Crystals that contain nitrogen: maximum zone-centre phonon frequency without LO shift and elastic constant C44

Unnamed-code calculations with PBEsol supplied the maximum zone-centre phonon frequency without LO shift and elastic constant C44 of the 7 crystals that contain nitrogen tabulated below.

| crystal | structure | max. phonon at Γ, no LO shift (cm⁻¹) | C44 (GPa) |
|---|---|---|---|
| TaVN2 | P-6 | 736.6 | 184 |
| Ta2VN3 | P-6 | 699.1 | 180 |
| ScAl2InN4 | P-42m | 662.1 | 91 |
| YSc2N3 | P-3m1 | 614.5 | 148 |
| Ti6NO | P-31c | 570.5 | 93 |
| Ti3N2 | R-3m | 562.2 | 63 |
| TiNbN2 | R3m | 573.1 | 69 |

The maximum zone-centre phonon frequency without LO shift and the elastic constant C44 mostly rise together in this table. Compared with YSc2N3, ScAl2InN4 has a higher maximum zone-centre phonon frequency without LO shift, 662.1 cm⁻¹ against 614.5 cm⁻¹. Even so, its elastic constant C44 of 91 GPa is lower than that of YSc2N3, 148 GPa.

Averaged over the 3 crystals that contain titanium, the maximum zone-centre phonon frequency without LO shift is 568.6 cm⁻¹, against 678.1 cm⁻¹ for the rest. TaVN2 shows the highest maximum zone-centre phonon frequency without LO shift in the table (736.6 cm⁻¹), while Ti3N2 shows the lowest (562.2 cm⁻¹).